The table lists the density, formation energy and volume per atom of 15 crystals of space group P4/nmm that contain antimony, all calculated with PET-MAD-S 1.6 in UPET 0.3.1.

```
crystal     density (g/cm³)  formation energy (eV/atom)  volume per atom (Å³)
RbCaSb                  3.4                      -1.004                 40.79
CsKAgSbCl6              3.4                      -1.481                 30.14
NaMgSb                  3.4                      -0.665                 27.20
SrCdSbF                 6.0                      -1.978                 23.66
BaCdSbF                 6.3                      -2.044                 25.85
LaSbTe                  6.8                      -1.504                 31.64
BaZnPdSb2               7.3                      -0.775                 25.26
LaCuSb2                 7.4                      -0.824                 24.95
SrPd2Sb2                7.7                      -0.831                 23.42
YPd2Sb2                 8.2                      -0.767                 22.12
LaGaPd2Sb               8.5                      -0.958                 21.24
Cu2Sb                   8.5                       0.036                 16.13
LaPd2Sb2                8.6                      -0.948                 22.91
ThSb2                   9.0                      -0.941                 29.35
YInPt2Sb               10.5                      -0.741                 22.59
```

The density and the volume per atom broadly run against each other: crystals whose density is higher mostly have a smaller volume per atom. The tendency fails for ThSb2 relative to SrCdSbF: the density is higher for ThSb2 (9.0 g/cm³, as against 6.0 g/cm³), whereas the volume per atom is larger (29.35 Å³, as against 23.66 Å³).

A further exception is LaSbTe: its density of 6.8 g/cm³ is higher than the 3.4 g/cm³ of NaMgSb, yet its volume per atom of 31.64 Å³ is larger than the 27.20 Å³ of NaMgSb. Because the atoms of LaSbTe are heavier on average than those of NaMgSb, at 129.4 u compared with 56.4 u, LaSbTe is the denser of the two in spite of its larger volume per atom. RbCaSb shows the largest volume per atom in the table (40.79 Å³), Cu2Sb the smallest (16.13 Å³).